Below are 9 crystals that contain germanium. Their band gaps come from r2SCAN+rVV10+SOC calculations carried out in the unnamed plane-wave code. The structures used here had first been relaxed with rVV10. The mean atomic mass needs no calculation beyond the formula itself.

```
crystal   structure  mean atomic mass (u)  band gap (eV)
GeSnTeSe        R3m                    99            0.5
GeSn4C3        P3m1                    73            0.0
Ge2SeS       P2_1/m                    64            1.3
Lu2Ge2O5      P-3m1                    64            0.9
SnGeSiC        P3m1                    58            0.0
In2Ge2O5      P-3m1                    51            0.5
Y2Ge2O5       P-3m1                    45            0.8
Ge4NClF4         Cm                    42            2.9
Si4GeC3        P3m1                    28            0.0
```

Of the crystals listed, 3 contain carbon. Their mean band gap is 0.0 eV, compared with 1.1 eV for the others. In this table, the band gap and the mean atomic mass show no clear relation. Not all of these crystals have been made, and calculations like these cannot show whether they can be.